This memo covers 19 crystals of space group P4/mmm. For each, mean nearest-neighbour distance, density and formation energy were calculated with LDA, using Quantum ESPRESSO 7.5.

| crystal | mean nearest-neighbour distance (Å) | density (g/cm³) | formation energy (eV/atom) |
|---|---|---|---|
| YScN2 | 2.32 | 5.365 | −2.14 |
| NiPt | 2.58 | 16.932 | −0.08 |
| AlCo2W | 2.45 | 11.750 | −0.35 |
| KLaSn2O6 | 2.16 | 6.523 | −2.48 |
| BaHf2PbO6 | 2.21 | 9.724 | −3.34 |
| TiNbN2 | 2.13 | 7.176 | −1.80 |
| La2ScTiO6 | 2.11 | 6.364 | −3.66 |
| AlCo2Mo | 2.45 | 8.674 | −0.35 |
| CdFeF4 | 2.19 | 6.015 | −2.09 |
| YSc2N3 | 2.23 | 5.094 | −2.18 |
| NbCu2Ir | 2.61 | 12.819 | −0.02 |
| ZnPt5Si | 2.51 | 17.352 | −0.48 |
| AlCu2Mo3 | 2.61 | 9.056 | 0.11 |
| TiAlCN | 2.08 | 4.618 | −1.09 |
| CoNiSi4 | 2.28 | 5.147 | −0.57 |
| Mn6NiIrN2 | 1.97 | 10.336 | −0.35 |
| Ta3AlRu2 | 2.71 | 13.683 | −0.23 |
| ZrHfSiB | 2.53 | 7.946 | −0.41 |
| NbMo3 | 2.72 | 10.208 | −0.09 |

The formation energy of AlCu2Mo3 is the highest in the set (0.11 eV/atom). The formation energy of La2ScTiO6 is the lowest (−3.66 eV/atom). In most cases, a larger mean nearest-neighbour distance goes with a higher formation energy.

YScN2 and Mn6NiIrN2 do not fit. With 2.32 Å against 1.97 Å, YScN2 has the larger mean nearest-neighbour distance. Its formation energy, −2.14 eV/atom, is nonetheless lower than that of Mn6NiIrN2, −0.35 eV/atom. The 3 crystals that contain oxygen have a mean formation energy of −3.16 eV/atom. The others average −0.76 eV/atom. A similar mean nearest-neighbour distance does not mean a similar formation energy. TiNbN2 and La2ScTiO6 show 2.13 Å and 2.11 Å, but −1.80 eV/atom and −3.66 eV/atom.